MACE-MPA-0+D3(BJ) calculations in MACE give the formation energy, density and volume per atom of the 7 crystals of four elements listed here. Unlike the other columns, the mean atomic mass comes from the formula alone.

```
crystal	structure	formation energy (eV/atom)	density (g/cm³)	volume per atom (Å³)	mean atomic mass (u)
MgCd4Te2Se3	R3m	-0.5866	5.2	30.826	96.6
Li3NbTe3Se	R3m	-0.6763	3.8	31.641	71.9
Bi2SBr2O	P-4m2	-0.8797	7.4	23.445	104.3
MgAl2Se2S2	R-3m	-1.1617	3.2	22.182	42.9
Ca2TaBiO6	P2_1/c	-2.7023	6.7	13.993	56.6
BaTi2SnO6	P4/mmm	-2.8619	5.9	12.497	44.8
La2YScO6	P3m1	-3.6159	6.0	14.145	50.8
```

Formation energy and volume per atom tend to rise together, with a higher formation energy mostly paired with a larger volume per atom. Exceptions exist. For MgCd4Te2Se3, the formation energy is -0.5866 eV/atom and the volume per atom 30.826 Å³, for Li3NbTe3Se they are -0.6763 eV/atom and 31.641 Å³, so the formation energy of MgCd4Te2Se3 is higher while its volume per atom is smaller. For the 3 crystals that contain selenium, the mean formation energy is -0.8082 eV/atom. For the rest it is -2.5149 eV/atom.